Below are 11 crystals of space group I-42m that contain oxygen with their effective hole mass, band gap, density and volume per atom. Each value was computed in VASP 6.6.1 at the r2SCAN level.

```
crystal	hole mass (mₑ)	band gap (eV)	density (g/cm³)	volume per atom (Å³)
HfSn3O8	1.594	2.5	8.08	11.348
MgZn3O4	0.752	1.8	4.99	11.840
Zn2AgBO4	1.445	0.9	6.24	10.430
NaLaPb2O6	0.742	0.4	7.72	14.469
Zr3TiO8	1.685	3.8	5.61	11.095
CaZn3O4	1.155	1.9	4.77	13.052
ScTi2AgO6	1.750	1.8	5.29	10.820
CaHf2PbO6	1.313	3.9	8.75	13.290
Hf3TiO8	1.631	3.8	9.14	10.773
Be3CoO4	6.441	1.7	3.91	7.970
NaLaZr2O6	1.252	4.2	5.39	13.564
```

In most cases, where the volume per atom is larger, the effective hole mass is smaller. Zr3TiO8 goes against this. Its volume per atom is larger than that of Zn2AgBO4 (11.095 Å³ against 10.430 Å³). Yet its effective hole mass is larger (1.685 mₑ against 1.445 mₑ). The same break in the trend appears for CaHf2PbO6 and MgZn3O4. The volume per atom of CaHf2PbO6 (13.290 Å³) is larger than that of MgZn3O4 (11.840 Å³). Even so, the effective hole mass of CaHf2PbO6 (1.313 mₑ) is larger than that of MgZn3O4 (0.752 mₑ). Top of the range in effective hole mass: Be3CoO4, 6.441 mₑ. Bottom: NaLaPb2O6, 0.742 mₑ.